Results for gallium-doped crystals: change in volume per atom, substitution energy and distance to the site's neighbours

For 12 gallium-doped crystals I computed the change in volume per atom, substitution energy and distance to the site's neighbours with PBE in GPAW 26.7.0. The table gives the results.

| crystal | crystal structure | defect | change in volume (%) | substitution energy (eV) | mean distance to neighbours (Å) |
|---|---|---|---|---|---|
| Nb2AlC | P6_3/mmc | Ga-doped, cell of 32 atoms | -0.064 | -0.012 | 2.9905 |
| Al2Cu | I4/mcm | Ga-doped, cell of 24 atoms | 0.282 | 0.165 | 2.9636 |
| YAl2 | cubic Laves | Ga-doped, cell of 24 atoms | -0.178 | -0.074 | 2.7963 |
| CaAl2Ge2 | P-3m1 | Ga-doped, cell of 30 atoms | 0.181 | 0.202 | 2.6023 |
| Zn6SeS5 | P3m1 | Ga-doped, cell of 36 atoms | 1.306 | 1.511 | 2.5046 |
| Si5Ge6Sn | P3m1 | Ga-doped, cell of 36 atoms | 0.224 | -0.184 | 2.4714 |
| Si14GePb | P-42m | Ga-doped, cell of 32 atoms | 0.633 | 0.278 | 2.4625 |
| Si5Ge3 | Cm | Ga-doped, cell of 32 atoms | 0.174 | 0.496 | 2.4357 |
| CoSi2 | fluorite | Ga-doped, cell of 24 atoms | 1.249 | 0.725 | 2.3920 |
| AlCuS2 | I-42d | Ga-doped, cell of 32 atoms | 0.363 | 0.952 | 2.3297 |
| LiH | rock salt | Ga-doped, cell of 54 atoms | 4.412 | 3.134 | 2.2503 |
| Si4Ge3C | P-43m | Ga-doped, cell of 32 atoms | 0.606 | 0.120 | 2.1561 |

The change in volume per atom and the substitution energy tend to go together: a larger change in volume per atom mostly comes with a higher substitution energy. Ga-doped Si4Ge3C and Ga-doped Si5Ge3 go against this. Ga-doped Si4Ge3C has the larger change in volume per atom of the two (0.606 % against 0.174 %), but its substitution energy of 0.120 eV is lower than the 0.496 eV of Ga-doped Si5Ge3. The highest substitution energy I found is that of Ga-doped LiH (3.134 eV). The lowest substitution energy is that of Ga-doped Si5Ge6Sn (-0.184 eV). Defect energies here are for neutral defects, with atoms exchanged with the pure elements.